Crystals that contain calcium, with computed effective electron mass and minimum direct gap

For 20 crystals that contain calcium, the effective electron mass and minimum direct gap were calculated with r2SCAN, using VASP, and the results are collected in the following table. The calculations were performed on structures previously relaxed with PBE.

| crystal | structure | electron mass (mₑ) | minimum direct gap (eV) |
|---|---|---|---|
| CaLi3MnN3 | R-3 | 1.66 | 1.50 |
| CaZrTiPbO6 | F-43m | 0.72 | 2.92 |
| Sr2CaTi2O7 | I4mm | 0.65 | 2.61 |
| BaCaTi2O6 | P4/mmm | 0.63 | 2.40 |
| CaTiO3 | cubic perovskite | 0.60 | 2.78 |
| Sr2CaZr2O7 | I4mm | 0.55 | 3.94 |
| Ca2ZrHfO6 | P4/mmm | 0.53 | 4.09 |
| CaZrO3 | cubic perovskite | 0.53 | 4.21 |
| Sr2CaHf2O7 | I4mm | 0.52 | 4.45 |
| Ca4SeCI2 | C2/m | 0.52 | 1.21 |
| BaCaZr2O6 | P4/mmm | 0.52 | 4.09 |
| CaHfO3 | cubic perovskite | 0.52 | 4.63 |
| CaZnPI | R3m | 0.48 | 2.20 |
| CaZrSO2 | P4/mmm | 0.47 | 3.06 |
| Ca4Al6SO12 | I-43m | 0.44 | 4.16 |
| CaS | rock salt | 0.42 | 3.64 |
| BaSrCaMgSn2O8 | P3m1 | 0.39 | 2.58 |
| CaPbO2 | Pmma | 0.27 | 1.90 |
| CaSn2PbO6 | Pmm2 | 0.26 | 2.63 |
| CaSnO3 | cubic perovskite | 0.23 | 3.12 |

At one end of the range lies CaHfO3, whose minimum direct gap of 4.63 eV is the largest in the table. At the other end lies Ca4SeCI2, with 1.21 eV. If the crystals are sorted by effective electron mass, the values of minimum direct gap show no recognisable trend. A mean minimum direct gap of 4.39 eV is obtained for the 3 crystals that contain hafnium, and one of 2.88 eV for the rest.